**Calculated density of states near the Fermi level and degree of spin polarisation near the Fermi level of crystals that contain oxygen**

Using VASP 6.6.1 with optB86b-vdW, the density of states near the Fermi level and degree of spin polarisation near the Fermi level were computed for 6 crystals that contain oxygen. The table below summarises the results. The structures used here had previously been relaxed with r2SCAN.

```
crystal	DOS within 0.2 eV of the Fermi level (states/eV per atom)	degree of spin polarisation (%)
Sr2VO4 (I4/mmm)	0.327	82.68
BaNi3O4 (Cmmm)	0.559	62.67
Sr2NbFeO6 (P4/mmm)	0.288	40.20
Fe2O3 (R-3c)	1.333	32.73
SrRuO3 (I4/mcm)	0.509	20.38
BaCu3O4 (Cmmm)	0.321	0.13
```

Across these crystals, the density of states near the Fermi level varied without any evident pattern with respect to the degree of spin polarisation near the Fermi level. The degree of spin polarisation near the Fermi level ranged from 0.13 % for BaCu3O4 to 82.68 % for Sr2VO4.